The table below lists the lattice parameter c, bulk modulus and Poisson's ratio of 10 crystals of the NiAs type, all calculated with PBEsol in the unnamed plane-wave code.

```
crystal  c (Å)  bulk modulus (GPa)  Poisson's ratio
RhPb     5.739                 129           0.3601
PaN      5.995                 205           0.3594
ThSi     7.305                  78           0.3526
ScTe     6.939                  70           0.2816
MoAs     6.711                 201           0.2534
ScSe     6.627                  91           0.2499
ScS      6.375                 109           0.2406
MoC      5.681                 366           0.2386
MoP      6.398                 237           0.2325
AlN      4.856                 252           0.2007
```

The bulk moduli range from 70 GPa for ScTe to 366 GPa for MoC. In general, the bulk modulus falls as the lattice parameter c rises, though not in every case. A case that does not fit is the comparison of MoP (lattice parameter c 6.398 Å, bulk modulus 237 GPa) with RhPb (lattice parameter c 5.739 Å, bulk modulus 129 GPa), where the larger lattice parameter c is accompanied by a higher bulk modulus.